## Band gaps of crystals of space group P2_1/c that contain oxygen

The table below lists band gaps for 11 crystals of space group P2_1/c that contain oxygen, calculated with LDA in CP2K. Before these calculations, all crystal structures were relaxed with PBEsol. Note on the mass column: it is determined by the formula and involves no calculation.

```
crystal    mean atomic mass (u)  band gap (eV)
La2CdSnO6                    60          1.141
ZrO2                         41          3.452
Sn2P2O7                      37          3.232
TiO2                         27          2.097
CsHSO4                       33          5.385
TiSnPb2O6                    68          1.470
MgVBiO5                      46          3.008
MoO3                         36          1.252
La2ScInO6                    53          3.586
ScAl2InO6                    31          2.507
La2MgTiO6                    45          3.300
```

Of all entries, CsHSO4 has the largest band gap, at 5.385 eV. La2CdSnO6 has the smallest, at 1.141 eV. Band gap and mean atomic mass show no clear relation in this table. For the 3 entries that contain tin, the average band gap comes to 1.948 eV, and for the remainder to 3.073 eV.